### Calculated minimum optical phonon frequency and Young's modulus: crystals of space group C2/m

For 9 crystals of space group C2/m, we calculated the minimum optical phonon frequency and Young's modulus with PET-OMat-S, using UPET 0.3.1. The results are collected in the table.

```
crystal    min. optical phonon at Γ (cm⁻¹)  Young's modulus (GPa)
VReSi4                               172.8                 393.83
VW2Si6                               125.3                 358.64
Ta2W3                                116.2                 229.71
Nb3CN2                               104.6                 339.55
Al3Ni2Cu3                             68.6                 133.45
Zr4ZnPt                               46.2                 108.95
Nb5Ag3                                33.4                  94.69
Al6Sn                                 32.7                  37.57
Y6ScGaN8                             -67.7                 233.58
```

The minimum optical phonon frequency ranges from -67.7 cm⁻¹ for Y6ScGaN8 to 172.8 cm⁻¹ for VReSi4. As a tendency, a crystal with a higher minimum optical phonon frequency also has a higher Young's modulus. Not every pair fits. Take Zr4ZnPt (minimum optical phonon frequency 46.2 cm⁻¹, Young's modulus 108.95 GPa) and Y6ScGaN8 (minimum optical phonon frequency -67.7 cm⁻¹, Young's modulus 233.58 GPa): Zr4ZnPt has the higher minimum optical phonon frequency, yet its Young's modulus is lower.

Look for negative values among the phonon frequencies below. Each one marks an imaginary frequency, and this means the structure is not stable as it stands.